Calculated minimum direct gap, electron affinity, ionisation energy and surface energy of films that contain magnesium

For 19 films that contain magnesium we compute the minimum direct gap, electron affinity, ionisation energy and surface energy with PBE, using SIESTA 5.4.2, and collect the results in the table below.

```
crystal            crystal structure    film  minimum direct gap (eV)  electron affinity (eV)  ionisation energy (eV)  surface energy (J/m²)
MgTa2O6(001)                P4_2/mnm  13.9 Å                    2.749                    4.53                     7.3                   2.03
Mg2SeS(11-20)                   P3m1   8.3 Å                    3.242                    3.04                     6.2                   0.50
MgZn4S5(11-20)                   R3m   7.8 Å                    2.928                    3.22                     6.2                   0.49
MgBe3O4(11-20)                  P3m1   7.2 Å                    4.165                    1.93                     6.1                   0.90
MgZn2O3(010)                    Imm2  19.6 Å                    1.645                    4.36                     6.0                   1.13
MgZnHgS3(11-20)                 P3m1   7.9 Å                    2.031                    3.92                     6.0                   0.41
MgTe(10-10)                 wurtzite  15.8 Å                    2.438                    3.37                     5.8                   0.32
CaMgC4(010)                       Cm   7.4 Å                    2.871                    3.01                     5.8                   0.48
MgZnTe2(11-20)                  P3m1   6.7 Å                    2.610                    2.93                     5.5                   0.30
MgZnCd2Te4(010)                   Cm   4.6 Å                    2.484                    2.99                     5.5                   0.24
MgZn3Te2S2(11-20)               P3m1   6.3 Å                    2.349                    3.13                     5.5                   0.33
MgSnAs2(11-20)                   R3m   4.3 Å                    1.263                    4.10                     5.3                   0.41
Mg3Zn2O5(110)                 I4/mmm   4.3 Å                    2.577                    2.72                     5.0                   0.91
MgSiN2(100)                   Pna2_1   8.0 Å                    2.204                    2.48                     4.6                   1.95
MgTiN2(001)                     Pnma   3.6 Å                    2.184                    2.42                     4.4                   1.42
MgZnO2(11-20)                   R-3m   7.6 Å                    0.886                    3.44                     4.3                   2.01
Mg3ZnO4(010)                    C2/m   7.6 Å                    1.355                    2.96                     4.3                   2.17
CaMg2Bi2(11-20)                P-3m1   9.5 Å                    0.727                    3.17                     3.9                   0.56
MgZrN2(10-10)                   R-3m   3.7 Å                    0.892                    2.77                     3.5                   2.16
```

For the minimum direct gap, MgBe3O4(11-20) marks the upper end of the table at 4.165 eV, and CaMg2Bi2(11-20) marks the lower end at 0.727 eV. Crystals with a larger minimum direct gap mostly have a higher ionisation energy as well.

Compare Mg3Zn2O5(110) with MgZn2O3(010). The minimum direct gap of Mg3Zn2O5(110) is larger (2.577 eV against 1.645 eV), while its ionisation energy is lower (5.0 eV against 6.0 eV). The tendency fails again for MgZnTe2(11-20) and MgZnHgS3(11-20). MgZnTe2(11-20) has the larger minimum direct gap, 2.610 eV against 2.031 eV, while its ionisation energy of 5.5 eV remains lower than the 6.0 eV we find for MgZnHgS3(11-20).